Density of states near the Fermi level, maximum atomic spin moment and degree of spin polarisation near the Fermi level of crystals that contain platinum

For this part of the report we calculated the density of states near the Fermi level, maximum atomic spin moment and degree of spin polarisation near the Fermi level of 7 crystals that contain platinum using LAK in VASP, and the results are collected in the table. For the crystal structures we relied on a previous relaxation done with r2SCAN.

| crystal | DOS within 0.2 eV of the Fermi level (states/eV per atom) | max. spin moment of an atom (μB) | degree of spin polarisation (%) |
|---|---|---|---|
| NiPt2Rh (P3m1) | 0.75 | 1.231 | 50.5 |
| Mg2Co3Pt3C2 (P-4m2) | 0.28 | 1.883 | 24.5 |
| CoPtMo2 (P3m1) | 0.79 | 1.910 | 0.1 |
| Co6NiPt (P-6m2) | 0.55 | 1.979 | 55.5 |
| CoNiPt2 (P3m1) | 0.84 | 2.114 | 58.5 |
| Fe3Pt (Cu3Au type) | 0.88 | 3.144 | 80.1 |
| FeNiPt2 (P3m1) | 0.96 | 3.162 | 63.7 |

Most of the time, the crystals whose maximum atomic spin moment is larger are also the ones whose density of states near the Fermi level is higher. One case that goes against this is Mg2Co3Pt3C2 compared with NiPt2Rh. With a maximum atomic spin moment of 1.883 μB against 1.231 μB, Mg2Co3Pt3C2 has the larger maximum atomic spin moment, but its density of states near the Fermi level of 0.28 states/eV per atom is lower than the 0.75 states/eV per atom of NiPt2Rh. If we only looked at the maximum atomic spin moment, Mg2Co3Pt3C2 and CoPtMo2 would seem alike (1.883 μB and 1.910 μB), but the density of states near the Fermi level separates them clearly (0.28 states/eV per atom against 0.79 states/eV per atom). For the 4 crystals in the table that contain cobalt, the mean density of states near the Fermi level comes to 0.61 states/eV per atom. For all the others it is 0.86 states/eV per atom.